### Values of ionisation energy, mean nearest-neighbour distance and electron affinity for films that contain tin

The table lists ionisation energy, mean nearest-neighbour distance and electron affinity for 13 films that contain tin. All values were calculated with PBEsol in the unnamed plane-wave code.

```
crystal            crystal structure                     film  ionisation energy (eV)  mean nearest-neighbour distance (Å)  electron affinity (eV)
SnO2(001)                       Pbcn                    5.2 Å                    7.39                                 2.00                    6.39
Be5Sn5Sb6P4(110)                   –   11 Å, P at the surface                    4.81                                 2.39                    4.77
BeSnP2(110)                    I-42d                    7.6 Å                    5.27                                 2.22                    4.65
TiPtSn2Te8(110)                    –  11 Å, Ti at the surface                    5.05                                 2.71                    4.64
Sn2S3(010)                      Pnma                    5.7 Å                    5.91                                 2.44                    4.33
Ge4Sn2Te3Se3(010)                 Cm                    6.3 Å                    4.75                                 2.64                    4.24
Sn2Pb3Te4Se(100)                I4mm                    6.7 Å                    4.28                                 2.88                    4.19
GeSn4Te5(11-20)                 R-3m                    8.8 Å                    4.45                                 2.91                    4.08
BeAg2SnSe4(100)                  I-4                    8.8 Å                    4.84                                 2.35                    4.05
CdSn4Se5(100)                   I4/m                   14.0 Å                    4.15                                 2.76                    4.02
GeSnSeS(11-20)                   R3m                    8.0 Å                    4.73                                 2.52                    3.97
GeSnTe2(11-20)                   R3m                    4.3 Å                    4.42                                 2.83                    3.94
CaSnO3(10-11)                    R-3                   18.2 Å                    5.10                                 2.08                    2.93
```

Crystals with a larger mean nearest-neighbour distance mostly have a lower ionisation energy. GeSn4Te5(11-20) and CdSn4Se5(100) go against this. The mean nearest-neighbour distance of GeSn4Te5(11-20) is larger, 2.91 Å against 2.76 Å. Yet its ionisation energy is higher, 4.45 eV against 4.15 eV.